Listed below are 11 crystals of space group P-3m1 that contain sulfur. Their density and elastic constant C11 were calculated in SevenNet 0.13.0 with SevenNet-l3i5.

| crystal | density (g/cm³) | C11 (GPa) |
|---|---|---|
| GePb2S3 | 6.5 | 95.1 |
| Ca2ZrVS6 | 3.0 | 62.7 |
| In3Te2S | 6.2 | 63.7 |
| Sc2GaInS6 | 3.4 | 85.9 |
| Nb4BPS2 | 6.5 | 202.2 |
| Mg3SO2 | 3.0 | 208.4 |
| Ga3Te2S | 5.8 | 66.9 |
| Sn3Te2S | 6.0 | 71.3 |
| Li3Bi2PS6 | 4.6 | 82.1 |
| Al3Te2S | 4.7 | 92.9 |
| ScGa2InS6 | 3.8 | 95.5 |

Elastic constant C11 shows no clear dependence on density among these crystals. The 4 crystals that contain tellurium have a mean elastic constant C11 of 73.7 GPa, the others 118.8 GPa.